### Crystals that contain germanium: formation energy, elastic constant C33 and elastic constant C13

We calculated the formation energy, elastic constant C33 and elastic constant C13 of 15 crystals that contain germanium with MACE-MPA-0+D3(BJ), using MACE. The results are listed below.

```json
[
  {"crystal": "Hf4Ti2SiGeO16", "structure": "P-4m2", "formation energy (eV/atom)": -3.2644, "C33 (GPa)": 423.17, "C13 (GPa)": 145},
  {"crystal": "LaTaSiGeO8", "structure": "I-4m2", "formation energy (eV/atom)": -2.8096, "C33 (GPa)": 372.37, "C13 (GPa)": 138},
  {"crystal": "Zr2GeSnO8", "structure": "I-42m", "formation energy (eV/atom)": -2.7027, "C33 (GPa)": 334.54, "C13 (GPa)": 133},
  {"crystal": "ScNbGe2O8", "structure": "I-4m2", "formation energy (eV/atom)": -2.4507, "C33 (GPa)": 437.61, "C13 (GPa)": 141},
  {"crystal": "MgGeO3", "structure": "R32", "formation energy (eV/atom)": -2.3304, "C33 (GPa)": 328.29, "C13 (GPa)": 93},
  {"crystal": "HfGe2SnO8", "structure": "I-4", "formation energy (eV/atom)": -2.3293, "C33 (GPa)": 269.58, "C13 (GPa)": 128},
  {"crystal": "La2Ag2Ge3O10", "structure": "I4/mmm", "formation energy (eV/atom)": -2.0982, "C33 (GPa)": 170.50, "C13 (GPa)": 94},
  {"crystal": "GeO2", "structure": "rutile", "formation energy (eV/atom)": -1.8876, "C33 (GPa)": 478.63, "C13 (GPa)": 148},
  {"crystal": "Cd2GeSnO6", "structure": "R3", "formation energy (eV/atom)": -1.6125, "C33 (GPa)": 200.35, "C13 (GPa)": 101},
  {"crystal": "Ca2SiGeN4", "structure": "I-4", "formation energy (eV/atom)": -1.1421, "C33 (GPa)": 127.30, "C13 (GPa)": 100},
  {"crystal": "Si3Ge3N8", "structure": "R3", "formation energy (eV/atom)": -0.6411, "C33 (GPa)": 444.16, "C13 (GPa)": 116},
  {"crystal": "MgGeN2", "structure": "P3m1", "formation energy (eV/atom)": -0.5510, "C33 (GPa)": 281.91, "C13 (GPa)": 74},
  {"crystal": "GeSeS", "structure": "P3m1", "formation energy (eV/atom)": -0.2567, "C33 (GPa)": 44.81, "C13 (GPa)": 14},
  {"crystal": "MgCu2GeTe4", "structure": "I-4", "formation energy (eV/atom)": -0.1872, "C33 (GPa)": 59.48, "C13 (GPa)": 43},
  {"crystal": "Cr2SiGeTe6", "structure": "R3", "formation energy (eV/atom)": -0.1824, "C33 (GPa)": 23.25, "C13 (GPa)": 13}
]
```

The formation energy is highest for Cr2SiGeTe6, at -0.1824 eV/atom, and lowest for Hf4Ti2SiGeO16, at -3.2644 eV/atom. Compared pair by pair, the crystal whose formation energy is higher usually has the lower elastic constant C13.

The tendency does not hold for GeO2 and Zr2GeSnO8. Although GeO2 has a higher formation energy (-1.8876 eV/atom against -2.7027 eV/atom), its elastic constant C13 of 148 GPa is higher than the 133 GPa of Zr2GeSnO8. The mean formation energy is -2.3873 eV/atom among the 9 crystals that contain oxygen and -0.4934 eV/atom among the rest.